## The density and mean nearest-neighbour distance of crystals of space group I4mm

The table below lists the calculated density and mean nearest-neighbour distance of 9 crystals of space group I4mm, obtained with r2SCAN in VASP. Unlike the other columns, the mean atomic mass comes from the formula alone rather than from the calculations.

| crystal | mean atomic mass (u) | density (g/cm³) | mean nearest-neighbour distance (Å) |
|---|---|---|---|
| LaRuGe3 | 91.57 | 7.6 | 2.5693 |
| Zr3HfSi4Se4 | 73.37 | 6.4 | 2.6732 |
| TiNbAl2Ru | 59.16 | 6.4 | 2.6543 |
| Zr3HfSi4S4 | 57.73 | 5.7 | 2.6057 |
| Zr3HfSi4O4 | 52.37 | 6.6 | 2.2360 |
| Sr3ZrRuO7 | 47.26 | 5.6 | 2.1510 |
| AlInO2 | 43.45 | 4.8 | 1.9803 |
| Nb2AlCN2 | 42.14 | 6.8 | 2.1000 |
| VMoO5 | 32.41 | 3.3 | 1.8091 |

Broadly, crystals with a higher mean atomic mass also tend to have a larger mean nearest-neighbour distance. Still, there are departures from the trend, such as LaRuGe3 and TiNbAl2Ru. Here LaRuGe3 has the higher mean atomic mass, at 91.57 u against 59.16 u, while its mean nearest-neighbour distance is smaller, at 2.5693 Å against 2.6543 Å.

When a single element is replaced by the next heavier member of its group, the mean nearest-neighbour distance increases each time (Zr3HfSi4O4 2.2360 Å, Zr3HfSi4S4 2.6057 Å, Zr3HfSi4Se4 2.6732 Å). The largest mean nearest-neighbour distance in the table belongs to Zr3HfSi4Se4 (2.6732 Å), and the smallest to VMoO5 (1.8091 Å).